Using VASP with PBEsol, we obtained the static permittivity, refractive index and volume per atom of 6 crystals of three elements, listed in the table below. The mean atomic mass column is computed from the chemical formula alone.

| crystal | static relative permittivity | mean atomic mass (u) | long-wavelength refractive index | volume per atom (Å³) |
|---|---|---|---|---|
| Rb4Br3Cl (Pm-3m) | 5.7 | 77.13 | 1.6 | 38.96 |
| NaLi5S3 (Imm2) | 8.3 | 17.10 | 2.0 | 16.52 |
| NaSbO3 (Pnma) | 13.3 | 38.55 | 2.1 | 11.48 |
| Li2HgI4 (P-42m) | 7.3 | 103.15 | 2.1 | 35.24 |
| Al3InO4 (Amm2) | 9.5 | 32.47 | 2.1 | 14.04 |
| B4PN3 (P-43m) | 8.4 | 14.53 | 2.5 | 7.27 |

The volume per atom spans from 7.27 Å³ for B4PN3 to 38.96 Å³ for Rb4Br3Cl. As the volume per atom grows, the static permittivity tends to fall, though not in every case. NaSbO3 and B4PN3 go against this tendency. NaSbO3 has the larger volume per atom (11.48 Å³ against 7.27 Å³), yet its static permittivity, 13.3, is higher than that of B4PN3, 8.4.